## Crystals that contain lutetium: band gaps

I calculated the band gaps of 7 crystals that contain lutetium with LDA, using GPAW 26.7.0, and collected the results in the following table. The crystal structures used here had been relaxed beforehand with PBEsol. The mean atomic mass in the table was not a result of the calculations but followed directly from the formula of each crystal.

```
crystal,mean atomic mass (u),band gap (eV)
Lu3Te3N (P-62m),132,0.00
Lu2CoRu5B4 (Cmmm),80,0.00
LuNiP (half-Heusler),88,0.52
RbLuS2 (R-3m),81,1.98
LaLuAl2O6 (P-3m1),46,3.26
LaLuO3 (P3m1),72,3.99
Lu2ScAlO6 (R3),52,4.34
```

- Although the mean atomic mass of Lu2CoRu5B4 (80 u) was very close to that of RbLuS2 (81 u), the band gap was clearly different: 0.00 eV for Lu2CoRu5B4 and 1.98 eV for RbLuS2.
- When the crystals were compared, those with a higher mean atomic mass mostly had a smaller band gap.
- LuNiP and Lu2CoRu5B4 went against this. With 88 u, LuNiP had a higher mean atomic mass than Lu2CoRu5B4, which had 80 u. Even so, the band gap of LuNiP, 0.52 eV, was larger than that of Lu2CoRu5B4, 0.00 eV.
- For the 3 crystals that contain oxygen, the mean band gap came to 3.86 eV, compared with 0.62 eV for all the others.

Whether each of these crystals can be made was not shown by these calculations, and a few of them exist only on paper.